This screening covered 7 crystals that contain selenium. Their Poisson's ratio, density of states near the Fermi level and elastic constant C12 were computed with LDA in CP2K 2026.2 and are collected in the table. Mean atomic masses were not computed in this study but derived from the formulas.

| crystal | Poisson's ratio | DOS within 0.2 eV of the Fermi level (states/eV per atom) | C12 (GPa) | mean atomic mass (u) |
|---|---|---|---|---|
| GaSe (P6_3/mmc) | 0.2580 | 0.4 | 27.35 | 74.3 |
| Cd2Sn2TeSe3 (P4/mmm) | 0.2918 | 0.2 | 27.95 | 103.3 |
| CdSnTeSe (P4/mmm) | 0.2986 | 0.2 | 55.91 | 109.4 |
| GeSe2 (CdI2 type) | 0.2964 | 0.3 | 44.62 | 76.9 |
| TiSe2 (CdI2 type) | 0.2271 | 0.3 | 30.52 | 68.6 |
| GeSb2Te2Se2 (R-3m) | 0.2647 | 0.1 | 25.13 | 104.2 |
| Hg2SeS (R-3m) | 0.3590 | 0.5 | 65.77 | 128.1 |

Sorting the table by Poisson's ratio shows the mean atomic mass mostly increasing along with it. The rule does not hold for every pair. Although GeSe2 has the higher Poisson's ratio (0.2964, compared with 0.2647 for GeSb2Te2Se2), its mean atomic mass of 76.9 u is lower than the 104.2 u of GeSb2Te2Se2. With almost equal Poisson's ratio, 0.2918 for Cd2Sn2TeSe3 and 0.2964 for GeSe2, the two crystals still differ clearly in mean atomic mass: 103.3 u and 76.9 u.